For 9 films with (100) faces that contain selenium, I ran PBE calculations in Quantum ESPRESSO 7.5 and collected the density of states near the Fermi level, work function and mean nearest-neighbour distance in the table below.

| crystal | crystal structure | film | DOS within 0.2 eV of the Fermi level (states/eV per atom) | work function (eV) | mean nearest-neighbour distance (Å) |
|---|---|---|---|---|---|
| Ir3Te4Se2(100) | – | 10 Å, Se at the surface | 0.683 | 5.112 | 2.5792 |
| Nb2GeSe(100) | Imm2 | 5.2 Å | 1.122 | 4.239 | 2.5732 |
| Pt3Te2Se4(100) | C2/m | 10.1 Å | 0.505 | 5.278 | 2.5266 |
| SrCo2SeC(100) | I4mm | 5.4 Å | 0.629 | 3.449 | 2.1363 |
| Ti3Nb3Se2O10(100) | – | 10 Å, Se at the surface | 0.495 | 5.057 | 2.0421 |
| Ti3SeO5(100) | – | 14 Å, Se at the surface | 0.331 | 5.551 | 1.9890 |
| V2SeO3(100) | – | 9 Å, Se at the surface | 0.465 | 5.176 | 1.9437 |
| Co2SeC(100) | Pmn2_1 | 7.0 Å | 0.543 | 5.140 | 1.9323 |
| Si2SeO3(100) | – | 8 Å, Se at the surface | 0.085 | 3.636 | 1.8804 |

There is a tendency for the density of states near the Fermi level to be higher where the mean nearest-neighbour distance is larger. The trend breaks for Ti3Nb3Se2O10(100) and Co2SeC(100). Although Ti3Nb3Se2O10(100) has the larger mean nearest-neighbour distance of the two (2.0421 Å and 1.9323 Å), its density of states near the Fermi level is lower, at 0.495 states/eV per atom against 0.543 states/eV per atom. The 4 crystals that contain oxygen have a mean density of states near the Fermi level of 0.344 states/eV per atom, against 0.696 states/eV per atom for the rest. Of all entries, Nb2GeSe(100) has the highest density of states near the Fermi level (1.122 states/eV per atom), while the density of states near the Fermi level of Si2SeO3(100) is lowest (0.085 states/eV per atom). Compare Ir3Te4Se2(100) and Nb2GeSe(100): almost equal in mean nearest-neighbour distance (2.5792 Å vs. 2.5732 Å), yet the density of states near the Fermi level differs clearly (0.683 states/eV per atom vs. 1.122 states/eV per atom).